Calculations with PW91 in PySCF give the ionisation energy, electron affinity and minimum direct gap for the 7 films that contain tellurium in the table below. The crystal structures used here had been relaxed beforehand with PBEsol.

| crystal | crystal structure | film | ionisation energy (eV) | electron affinity (eV) | minimum direct gap (eV) |
|---|---|---|---|---|---|
| Sn3Te2Se(10-10) | P-3m1 | 15.1 Å | 4.22 | 4.071 | 0.152 |
| HgTe(110) | zinc blende | 11.5 Å | 4.77 | 4.328 | 0.442 |
| GeSnTeSe(010) | R3m | 8.4 Å | 4.75 | 4.133 | 0.732 |
| InTe(110) | C2/m | 8.3 Å | 4.81 | 4.407 | 0.828 |
| In2TeS(100) | Pmn2_1 | 8.4 Å | 5.35 | 4.577 | 0.950 |
| CdHgTeS(11-20) | R3m | 8.7 Å | 5.32 | 4.271 | 1.045 |
| Cd2TeSe(110) | – | 9 Å, Te at the surface | 5.17 | 3.815 | 1.358 |

Crystals with a larger minimum direct gap mostly have a higher ionisation energy as well. Cd2TeSe(110) and In2TeS(100) go against the tendency. Although the minimum direct gap of Cd2TeSe(110) is larger (1.358 eV versus 0.950 eV), its ionisation energy is lower than that of In2TeS(100) (5.17 eV versus 5.35 eV). The minimum direct gap is largest for Cd2TeSe(110), at 1.358 eV, and smallest for Sn3Te2Se(10-10), at 0.152 eV.